### The ionisation energy, minimum direct gap and electron affinity of films with (11-20) faces that contain arsenic

We calculated the ionisation energy, minimum direct gap and electron affinity for 10 films with (11-20) faces that contain arsenic with r2SCAN+rVV10 in VASP. The results are given in the table. All crystal structures had been relaxed beforehand with r2SCAN.

```
crystal           crystal structure    film  ionisation energy (eV)  minimum direct gap (eV)  electron affinity (eV)
Al2SbAs(11-20)                  R3m   6.3 Å                    5.34                      0.4                     5.0
GaInAsN(11-20)                 P3m1   7.5 Å                    5.31                      0.8                     4.5
Al3SbAs2(11-20)                P3m1  10.3 Å                    5.29                      1.1                     4.4
Al3BiSbAs(11-20)               P3m1   8.6 Å                    4.99                      1.3                     4.0
AlGa2As3(11-20)                P3m1  10.0 Å                    5.34                      1.5                     4.3
Ga2SbAs(11-20)                 P3m1   8.3 Å                    5.18                      1.5                     3.9
In2AsP(11-20)                  P3m1   8.4 Å                    5.49                      1.6                     3.9
AlInAs2(11-20)                  R3m   8.4 Å                    5.46                      1.7                     3.9
GaAlAs2(11-20)                  R3m   4.0 Å                    5.71                      2.3                     3.7
Ga2AsN(11-20)                   R3m   3.6 Å                    5.71                      2.6                     3.3
```

The table showed a tendency for the ionisation energy to be higher in crystals whose minimum direct gap was larger. This did not hold for Ga2SbAs(11-20) and Al2SbAs(11-20). Although the minimum direct gap was larger for Ga2SbAs(11-20) (1.5 eV) than for Al2SbAs(11-20) (0.4 eV), the ionisation energy of Ga2SbAs(11-20) (5.18 eV) was lower than that of Al2SbAs(11-20) (5.34 eV).